Below are 10 crystals that contain iron. Their Young's modulus, volume per atom and longitudinal speed of sound come from EAM calculations carried out in LAMMPS. Unlike the other columns, the mean atomic mass comes directly from the formula, not from the calculations.

```
crystal	structure	Young's modulus (GPa)	volume per atom (Å³)	longitudinal speed of sound (km/s)	mean atomic mass (u)
Fe8Ni3Pt	P-3m1	107.79	11.672	4.458	68.2
FeCu3	Cu3Au type	110.00	11.927	4.631	61.6
FeAgPd6	P4/mmm	133.57	14.600	4.646	100.3
Fe2CoNi2Pd3	Amm2	135.28	12.816	4.808	75.9
FeNi2Pd	R3m	139.73	12.249	4.776	69.9
FeCoNiCu	Pmm2	145.94	11.416	4.972	59.3
Fe2PdPt	C2/m	146.64	12.864	4.422	103.3
Fe4Co3Ni	Im-3m	164.66	11.409	5.519	57.4
Fe2CoNi5	Pmmm	175.86	11.123	5.360	58.0
Fe7W	Im-3m	242.68	12.089	5.776	71.8
```

Of all entries, Fe7W has the highest longitudinal speed of sound (5.776 km/s) and Fe2PdPt has the lowest (4.422 km/s). A higher longitudinal speed of sound tends to go with a higher Young's modulus in this table. FeAgPd6 and Fe2PdPt go against this tendency: FeAgPd6 has the higher longitudinal speed of sound (4.646 km/s against 4.422 km/s), yet its Young's modulus, 133.57 GPa, is lower than that of Fe2PdPt, 146.64 GPa. The 4 crystals that contain palladium have a mean longitudinal speed of sound of 4.663 km/s, the others one of 5.119 km/s.